Computed values of maximum atomic spin moment and gap between filled and empty levels for point defects in crystals that contain oxygen

Listed below are the calculated maximum atomic spin moment and gap between filled and empty levels of 9 point defects in crystals that contain oxygen. All values come from SCAN calculations carried out in VASP 6.6.1. The structures entering these calculations were taken from an earlier relaxation with PBEsol.

```
crystal  crystal structure                                                                 defect  max. spin moment of an atom (μB)  gap between filled and empty levels (eV)
KLaO2                 R-3m                                            K vacancy, cell of 27 atoms                              0.09                                     0.000
Mg2ZnO3               Immm  Zn vacancy, +1.5% biaxial strain in the (001) plane, cell of 29 atoms                              0.18                                     0.000
Ba5SrO6               C2/m                             Ba vacancy (site 1 of 3), cell of 23 atoms                              0.26                                     0.000
CeO2              fluorite                                           Ce vacancy, cell of 23 atoms                              0.41                                     0.000
Zr3HfO8               Amm2                                                                12.5% N                              0.56                                     1.217
NaSbO3                 R-3                                           Sb vacancy, cell of 39 atoms                              0.65                                     0.730
LiTaO3                 R3c                                    Ta-on-Li antisite, cell of 40 atoms                              0.70                                     0.404
NaCrO2                R-3m                                              S-doped, cell of 28 atoms                              2.86                                     2.516
NaFeO2                C2/m                                           Na vacancy, cell of 31 atoms                              4.09                                     0.694
```

In most cases, the crystals with a larger gap between filled and empty levels are also those with a larger maximum atomic spin moment. One exception concerns Zr3HfO8 with 12.5% N and the Ta-on-Li antisite in LiTaO3. The gap between filled and empty levels is larger for Zr3HfO8 with 12.5% N (1.217 eV) than for the Ta-on-Li antisite in LiTaO3 (0.404 eV), while the maximum atomic spin moment of Zr3HfO8 with 12.5% N, at 0.56 μB, is smaller than that of the Ta-on-Li antisite in LiTaO3, at 0.70 μB. Separating the 3 crystals that contain sodium from the rest gives a mean gap between filled and empty levels of 1.313 eV for the former and 0.270 eV for the latter.